## Elastic constant C11, Debye temperature and volume per atom for a set of crystals that contain nickel

This table gives calculated values of the elastic constant C11, Debye temperature and volume per atom for 10 crystals that contain nickel. All values come from PBEsol calculations run in VASP 6.6.1.

\begin{tabular}{lrrrr}
\hline
crystal & structure & C11 (GPa) & elastic Debye temperature (K) & volume per atom (Å³) \\
\hline
YFeNiSi2 & I-4m2 & 258.07 & 545.8 & 14.408 \\
NiO & R-3m & 324.56 & 536.0 & 8.743 \\
ZrNiRuSi2 & I-4m2 & 298.72 & 508.9 & 14.290 \\
NiPt & P4/mmm & 414.06 & 357.2 & 12.826 \\
LuScNi2Sb2 & R3m & 202.22 & 355.6 & 19.028 \\
YNi2 & cubic Laves & 185.85 & 354.9 & 14.709 \\
NiW3 & Cu3Au type & 345.15 & 312.5 & 14.418 \\
YNiBi & half-Heusler & 185.12 & 292.1 & 21.741 \\
Ni2AgGe & Heusler & 180.65 & 149.5 & 12.715 \\
InNi2Sb & Heusler & 145.96 & 132.1 & 15.648 \\
\hline
\end{tabular}

Of all crystals in the table, NiPt has the highest elastic constant C11 (414.06 GPa), and InNi2Sb has the lowest elastic constant C11 (145.96 GPa). If you compare the elastic constant C11 and the Debye temperature column, you will see that a higher elastic constant C11 mostly goes with a higher Debye temperature. NiPt and YFeNiSi2 go against this tendency. The elastic constant C11 is 414.06 GPa for NiPt and 258.07 GPa for YFeNiSi2, so it is higher for NiPt, but the Debye temperature of NiPt is lower: 357.2 K compared with 545.8 K.